# Table: work function and density of states near the Fermi level of films that contain silicon

Values of work function and density of states near the Fermi level were calculated for 12 films that contain silicon using PBEsol in VASP and are tabulated here.

| crystal | crystal structure | film | work function (eV) | DOS within 0.2 eV of the Fermi level (states/eV per atom) |
|---|---|---|---|---|
| WMoSi4(101) | P4/mmm | 11.9 Å | 5.1 | 0.432 |
| ScCuSi(10-10) | P-62m | 5.5 Å | 3.3 | 0.490 |
| NbReSi(10-10) | P-62m | 17.7 Å | 4.5 | 0.566 |
| Ta3SiGe5(001) | C2 | 6.7 Å | 4.4 | 0.696 |
| Ti4Si3C(001) | – | 10 Å, C at the surface | 3.2 | 0.725 |
| W3Si5Ge(100) | Fmm2 | 4.6 Å | 4.6 | 0.739 |
| Ta10Si3Pb2(101) | – | 10 Å, Pb at the surface | 4.1 | 0.749 |
| Hf2SiC(100) | Pmn2_1 | 4.8 Å | 3.6 | 0.775 |
| Ti5Al3Si2(110) | – | 10 Å, Si at the surface | 3.7 | 0.819 |
| NbSiAs(100) | P4/nmm | 5.2 Å | 4.6 | 0.824 |
| Re2Si(001) | I4/mmm | 9.5 Å | 4.8 | 0.948 |
| TiSiGe(001) | C2/c | 6.5 Å | 4.0 | 0.954 |

TiSiGe(001) shows the highest density of states near the Fermi level in the table (0.954 states/eV per atom). The lowest density of states near the Fermi level belongs to WMoSi4(101) (0.432 states/eV per atom). The work function and the density of states near the Fermi level show no clear relation in this table. Splitting the table, the 3 crystals that contain titanium give a mean density of states near the Fermi level of 0.833 states/eV per atom and the others a mean of 0.691 states/eV per atom.